**Crystals of space group I-4m2 compared by band gap and maximum atomic spin moment**

Values: band gap and maximum atomic spin moment of 6 crystals of space group I-4m2, obtained from PW91 calculations run in SIESTA. The mean atomic mass is not a calculated result but follows from the formula.

| crystal | band gap (eV) | mean atomic mass (u) | max. spin moment of an atom (μB) |
|---|---|---|---|
| Li2MnCoO4 | 0.000 | 23.97 | 3.3 |
| Na2MnCoO4 | 0.000 | 27.98 | 3.5 |
| LiCr4AsO8 | 0.992 | 29.85 | 2.7 |
| LiCr4SbO8 | 1.039 | 33.19 | 2.7 |
| MnCoCu2O4 | 0.000 | 38.12 | 3.8 |
| LiCr4BiO8 | 1.302 | 39.42 | 2.7 |

Replacing one element by the next in its group raises the band gap each time: LiCr4AsO8 0.992 eV, LiCr4SbO8 1.039 eV, LiCr4BiO8 1.302 eV. Broadly, band gap and maximum atomic spin moment run opposite, so a larger band gap usually means a smaller maximum atomic spin moment.